### Values of elastic constant C12, density of states near the Fermi level and lattice parameter a for crystals with the rock-salt structure

Calculations with optB88-vdW in VASP 6.6.1 gave elastic constant C12, density of states near the Fermi level and lattice parameter a for 10 crystals with the rock-salt structure. The table collects the results.

```
crystal  C12 (GPa)  DOS within 0.2 eV of the Fermi level (states/eV per atom)  a (Å)
TiN         126.16                                                      0.434  4.245
HfN         112.89                                                      0.314  4.532
InN         111.95                                                      0.020  4.703
ZrN         110.12                                                      0.344  4.596
ScN         104.97                                                      0.018  4.505
HfC         104.65                                                      0.140  4.648
HfB          61.25                                                      0.566  4.836
ScBi         20.91                                                      0.194  6.014
YBi          15.66                                                      0.146  6.315
LaBi         12.52                                                      0.120  6.639
```

Where the lattice parameter a is larger, the elastic constant C12 is usually lower. Compare InN with ScN. The lattice parameter a of InN is larger: 4.703 Å against 4.505 Å. The elastic constant C12 of InN is higher: 111.95 GPa against 104.97 GPa. The series TiN 126.16 GPa, ZrN 110.12 GPa, HfN 112.89 GPa differs in one element only, taken from one group. The elastic constant C12 shows no steady trend along it.